For 7 films that contain indium, I calculated the density of states near the Fermi level and work function with r2SCAN+SOC, using the unnamed plane-wave code. The values are collected below. Before these calculations, the structures were relaxed with a different method, PBE.

```
crystal          crystal structure                    film  DOS within 0.2 eV of the Fermi level (states/eV per atom)  work function (eV)
InBP2(11-20)                  P3m1                   5.5 Å                                                      0.233                5.05
InAg3(111)              Cu3Au type                  12.2 Å                                                      0.351                4.38
In2BSb2P(11-20)               P3m1                   6.3 Å                                                      0.187                4.23
In3Ni2(0001)                 P-3m1                  10.7 Å                                                      0.474                4.22
Nb2InN3(10-10)                   –  8 Å, In at the surface                                                      0.299                4.14
In2Ni3Bi2(001)                C2/m                  10.5 Å                                                      0.485                3.92
LaInPt(10-10)                P-62m                  13.4 Å                                                      0.726                2.93
```

On the whole, the density of states near the Fermi level runs against the work function: where the work function is larger, the density of states near the Fermi level is usually lower. This does not hold for InBP2(11-20) and In2BSb2P(11-20). Although the work function of InBP2(11-20) is larger (5.05 eV compared with 4.23 eV), its density of states near the Fermi level is higher (0.233 states/eV per atom compared with 0.187 states/eV per atom). At the upper end of the work function values is InBP2(11-20) with 5.05 eV. At the lower end is LaInPt(10-10) with 2.93 eV.